### Maximum atomic spin moment and formation energy of crystals that contain manganese

For this exercise I calculated the maximum atomic spin moment and formation energy of 17 crystals that contain manganese with PBE, running VASP, and collected the results in the table below. The mean atomic mass column is taken from the formula, not from the calculations.

```json
[
  {"crystal": "MnHgPI (P3m1)", "max. spin moment of an atom (μB)": 3.20, "formation energy (eV/atom)": -0.057, "mean atomic mass (u)": 103},
  {"crystal": "MnFePt (Cm)", "max. spin moment of an atom (μB)": 2.69, "formation energy (eV/atom)": -0.024, "mean atomic mass (u)": 102},
  {"crystal": "YMn4Sn8 (I4/mmm)", "max. spin moment of an atom (μB)": 3.37, "formation energy (eV/atom)": 0.054, "mean atomic mass (u)": 97},
  {"crystal": "Nb2MnRu5C2 (P4/mbm)", "max. spin moment of an atom (μB)": 3.39, "formation energy (eV/atom)": -0.040, "mean atomic mass (u)": 77},
  {"crystal": "Ca7Mn4Ga4Sn9 (P4/m)", "max. spin moment of an atom (μB)": 2.96, "formation energy (eV/atom)": -0.332, "mean atomic mass (u)": 77},
  {"crystal": "Mn2CdNi (P4/mmm)", "max. spin moment of an atom (μB)": 3.65, "formation energy (eV/atom)": 0.129, "mean atomic mass (u)": 70},
  {"crystal": "MnZnGe (P2_1/m)", "max. spin moment of an atom (μB)": 2.58, "formation energy (eV/atom)": 0.098, "mean atomic mass (u)": 64},
  {"crystal": "Na7Mn2Sb5 (P2_1/m)", "max. spin moment of an atom (μB)": 3.51, "formation energy (eV/atom)": -0.263, "mean atomic mass (u)": 63},
  {"crystal": "Mn3SnC (P-4m2)", "max. spin moment of an atom (μB)": 2.06, "formation energy (eV/atom)": -0.043, "mean atomic mass (u)": 59},
  {"crystal": "Nb6Mn8Ni8Si7 (Fm-3m)", "max. spin moment of an atom (μB)": 1.42, "formation energy (eV/atom)": -0.466, "mean atomic mass (u)": 57},
  {"crystal": "LaMg2MnAl2 (Cmcm)", "max. spin moment of an atom (μB)": 3.41, "formation energy (eV/atom)": 0.018, "mean atomic mass (u)": 49},
  {"crystal": "Mg2Mn2As (Fmm2)", "max. spin moment of an atom (μB)": 2.93, "formation energy (eV/atom)": 0.077, "mean atomic mass (u)": 47},
  {"crystal": "MnAsP4 (Pna2_1)", "max. spin moment of an atom (μB)": 0.00, "formation energy (eV/atom)": 0.015, "mean atomic mass (u)": 42},
  {"crystal": "Ca2Mn2N (P4/mmm)", "max. spin moment of an atom (μB)": 3.88, "formation energy (eV/atom)": -0.126, "mean atomic mass (u)": 41},
  {"crystal": "Mn3FeB3 (Cmcm)", "max. spin moment of an atom (μB)": 2.03, "formation energy (eV/atom)": -0.358, "mean atomic mass (u)": 36},
  {"crystal": "MnCr2B2 (Pnnm)", "max. spin moment of an atom (μB)": 0.00, "formation energy (eV/atom)": -0.433, "mean atomic mass (u)": 36},
  {"crystal": "Mn4Be8Pd (I4/mmm)", "max. spin moment of an atom (μB)": 0.00, "formation energy (eV/atom)": 0.092, "mean atomic mass (u)": 31}
]
```

The formation energy ranges from −0.466 eV/atom for Nb6Mn8Ni8Si7 up to 0.129 eV/atom for Mn2CdNi. The maximum atomic spin moment and formation energy columns show no clear relation to each other. A similar maximum atomic spin moment does not guarantee a similar formation energy. For Ca7Mn4Ga4Sn9 I get 2.96 μB and −0.332 eV/atom, for Mg2Mn2As 2.93 μB and 0.077 eV/atom.